This table holds calculated ionisation energy, electron affinity and band gap for 6 films that contain caesium. The calculations used HSE06 and were run in VASP. The geometries used here come from a prior r2SCAN relaxation.

```json
[
  {"crystal": "CsCl(110)", "crystal structure": "CsCl type", "film": "14.1 Å", "ionisation energy (eV)": 6.3, "electron affinity (eV)": 0.92, "band gap (eV)": 5.42},
  {"crystal": "Cs2ScCoBr6(10-10)", "crystal structure": "P-3m1", "film": "6.6 Å", "ionisation energy (eV)": 4.1, "electron affinity (eV)": 1.98, "band gap (eV)": 2.07},
  {"crystal": "CsNa2Bi(110)", "crystal structure": "Heusler", "film": "11.5 Å", "ionisation energy (eV)": 2.5, "electron affinity (eV)": 2.03, "band gap (eV)": 0.45},
  {"crystal": "Cs3K2AgSb2(11-20)", "crystal structure": "R-3m", "film": "9.3 Å", "ionisation energy (eV)": 2.7, "electron affinity (eV)": 2.10, "band gap (eV)": 0.58},
  {"crystal": "Cs2PtH3F3(110)", "crystal structure": "Fmm2", "film": "6.2 Å", "ionisation energy (eV)": 6.3, "electron affinity (eV)": 2.18, "band gap (eV)": 4.08},
  {"crystal": "Cs2TeCl6(111)", "crystal structure": "Fm-3m", "film": "18.1 Å", "ionisation energy (eV)": 6.7, "electron affinity (eV)": 3.10, "band gap (eV)": 3.56}
]
```

- Cs2TeCl6(111) has the highest ionisation energy in the table, at 6.7 eV. CsNa2Bi(110) has the lowest, at 2.5 eV.
- Crystals with a larger band gap mostly have a higher ionisation energy as well.
- Compare CsCl(110) with Cs2TeCl6(111). The band gap is 5.42 eV for CsCl(110) and 3.56 eV for Cs2TeCl6(111). The ionisation energy is 6.3 eV for CsCl(110) and 6.7 eV for Cs2TeCl6(111), so CsCl(110) has the lower ionisation energy despite its larger band gap.